**Summary of mean nearest-neighbour distance and elastic constant C12 for crystals of space group R3**

For 13 crystals of space group R3 we calculated the mean nearest-neighbour distance and elastic constant C12 with PBEsol in the unnamed plane-wave code. The values are set out in the following table.

```
crystal     mean nearest-neighbour distance (Å)  C12 (GPa)
Mg2HfSiO6                                  1.88        144
MgZnGe2O6                                  1.90        147
ScAl2GaO6                                  1.91        174
Sc2FeCoO6                                  1.94        187
MgCdGeSnO6                                 1.97        135
ScGaO3                                     1.98        137
Y3AlO6                                     2.03        148
SnSb2O6                                    2.04         55
TiIn3O6                                    2.05        151
Lu2MgHfO6                                  2.08        135
SrZnSn2O6                                  2.09        125
Al3Co4Si                                   2.32        127
Ir4SiGe3                                   2.52        195
```

For mean nearest-neighbour distance, the extremes are Ir4SiGe3 at 2.52 Å and Mg2HfSiO6 at 1.88 Å, the former being the largest and the latter the smallest in the table. Comparing mean nearest-neighbour distance with elastic constant C12 across the table shows no obvious pattern.

It should be borne in mind that some of these crystals exist only on paper, and the calculations do not establish whether all of them can be made.